Using GPAW 26.7.0, I obtained the ionisation energy and maximum atomic spin moment of 7 sheets that contain chromium at the LDA level. These calculated values are listed in the table. All calculations start from structures that I relaxed previously with rev-vdW-DF2.

| crystal | form | ionisation energy (eV) | max. spin moment of an atom (μB) |
|---|---|---|---|
| CrPS4 | 2 layers | 5.8 | 2.600 |
| CrBr3 | 2 layers | 6.3 | 2.748 |
| CrGaS2Br2 | single layer | 6.0 | 2.667 |
| CrSiTe3 | single layer | 5.2 | 2.830 |
| CrSBr | 2 layers | 5.8 | 2.713 |
| CrCl3 | 2 layers | 6.6 | 2.693 |
| CrAgP2Se6 | 2 layers | 5.5 | 2.683 |

Knowing the ionisation energy of a crystal here gives no clear indication of its maximum atomic spin moment.